Crystals that contain zinc: refractive index and elastic constant C13

For 10 crystals that contain zinc, the refractive index and elastic constant C13 were computed at the PBEsol level with VASP. The table gives the results.

| crystal | long-wavelength refractive index | C13 (GPa) |
|---|---|---|
| Zn2AlAgS4 (I-42m) | 2.48 | 66.05 |
| MgZnCdS3 (P3m1) | 2.33 | 44.55 |
| ZnCdSi2O6 (R3) | 2.00 | 55.14 |
| Zn2Be2SeS3 (P3m1) | 2.43 | 44.32 |
| LiZnAlF6 (P312) | 1.50 | 67.67 |
| Zn2InPN4 (I-4) | 2.45 | 143.76 |
| MgZn2Te3 (I-4m2) | 2.79 | 36.95 |
| ZnGeSn2O6 (R3) | 2.48 | 118.18 |
| RbZnCl3 (P6_3/mmc) | 1.75 | 6.87 |
| Mg2ZnHgS4 (I-42m) | 2.38 | 54.72 |

No crystal in the table exceeds the elastic constant C13 of Zn2InPN4, and none falls below that of RbZnCl3. Across the table, the elastic constant C13 and the refractive index vary without a clear connection.